This table gives the formation energy and elastic constant C44 of 7 crystals that contain calcium. All values were calculated with PBEsol using VASP.

| crystal | formation energy (eV/atom) | C44 (GPa) |
|---|---|---|
| CaBr2 (fluorite) | −2.13 | 4 |
| CaPb2SbP (P3m1) | −0.40 | 13 |
| CaBiAsO6 (P312) | −1.64 | 42 |
| CaSi2 (R-3m) | −0.41 | 46 |
| CaCdPd2 (Heusler) | −0.52 | 49 |
| CaMg2BiN (P4/mmm) | −0.76 | 53 |
| CaCuP (P-62m) | −0.78 | 61 |

The formation energy ranges from −2.13 eV/atom for CaBr2 to −0.40 eV/atom for CaPb2SbP. The formation energy and the elastic constant C44 do not appear to be related in any clear way here.